**Calculated Fermi velocity and density of states near the Fermi level of crystals of space group P4/nmm**

For this exercise, the Fermi velocity and density of states near the Fermi level of 8 crystals of space group P4/nmm were calculated with r2SCAN, using GPAW 26.7.0, and collected in the table below. Before these calculations, the crystal structures had been relaxed with PBE. Unlike the other columns, the mean atomic mass was not calculated but taken from the chemical formula.

\begin{tabular}{lrrr}
\hline
crystal & mean Fermi velocity (×10⁵ m/s) & DOS within 0.2 eV of the Fermi level (states/eV per atom) & mean atomic mass (u) \\
\hline
TiNi & 1.98 & 1.2 & 53.28 \\
TiCu & 3.74 & 0.6 & 55.71 \\
TiAg & 3.83 & 0.6 & 77.87 \\
AgMo & 4.22 & 0.8 & 101.91 \\
CoAg & 4.72 & 0.6 & 83.40 \\
TiGe & 4.74 & 0.6 & 60.25 \\
ZrAg & 5.05 & 0.5 & 99.55 \\
PdSi & 7.47 & 0.2 & 67.25 \\
\hline
\end{tabular}

On the whole, the Fermi velocity was lower where the density of states near the Fermi level was higher. This did not hold for AgMo and TiCu. Although the density of states near the Fermi level was higher for AgMo (0.8 states/eV per atom) than for TiCu (0.6 states/eV per atom), the Fermi velocity of AgMo (4.22 ×10⁵ m/s) was higher than that of TiCu (3.74 ×10⁵ m/s). In this set, the density of states near the Fermi level ranged from 0.2 states/eV per atom for PdSi to 1.2 states/eV per atom for TiNi.